## Screening of sheets that contain tellurium by ionisation energy, electron affinity and band gap

Here are 18 sheets that contain tellurium with their ionisation energy, electron affinity and band gap. Every value was computed with PBE0@PBE, and the runs were done in GPAW. The crystal structures were relaxed beforehand with PBE+D3(BJ).

\begin{tabular}{lrrrr}
\hline
crystal & form & ionisation energy (eV) & electron affinity (eV) & band gap (eV) \\
\hline
TeI & 2 layers & 6.24 & 4.182 & 2.1 \\
Ga3TeSe2 & single layer & 6.40 & 3.211 & 3.2 \\
GaTe & turned 180°, Te over a hollow & 5.40 & 3.399 & 2.0 \\
In8Te2Se5S & single layer & 6.66 & 3.731 & 2.9 \\
SbAsTe2S & single layer & 5.33 & 3.588 & 1.7 \\
Bi2TeSe2 & parallel, Se over Se & 6.26 & 4.270 & 2.0 \\
InTe & single layer & 6.16 & 3.289 & 2.9 \\
CdPbTe2 & 2 layers & 6.04 & 4.133 & 1.9 \\
BiSbTeSe2 & single layer & 6.16 & 4.167 & 2.0 \\
Bi3SbTe6 & single layer & 5.79 & 3.833 & 2.0 \\
WMoTe4 & single layer & 5.25 & 2.934 & 2.3 \\
Bi5SbTe9 & 2 layers & 5.30 & 3.981 & 1.3 \\
Sb2Te3 & single layer & 5.38 & 3.544 & 1.8 \\
Bi2Te3 & 2 layers & 5.35 & 4.018 & 1.3 \\
MoTeS & 2 layers & 5.48 & 3.407 & 2.1 \\
MoTeSe & 4 layers & 4.65 & 3.160 & 1.5 \\
Bi2Te2S & single layer & 6.13 & 3.994 & 2.1 \\
As2Te3 & 2 layers & 5.25 & 3.808 & 1.4 \\
\hline
\end{tabular}

Crystals with a higher ionisation energy mostly have a larger band gap as well, though the trend is not strict. An exception to this trend shows up with CdPbTe2 and WMoTe4. Although CdPbTe2 has the higher ionisation energy of the two (6.04 eV against 5.25 eV), its band gap is smaller, at 1.9 eV against 2.3 eV.

A nearly equal ionisation energy, 6.16 eV for InTe and 6.13 eV for Bi2Te2S, does not mean a similar band gap: here it is 2.9 eV against 2.1 eV. The ionisation energy spans from 4.65 eV for MoTeSe up to 6.66 eV for In8Te2Se5S. Splitting the table helps here: crystals that contain molybdenum (3 of them) average 5.13 eV in ionisation energy, the remaining ones 5.86 eV.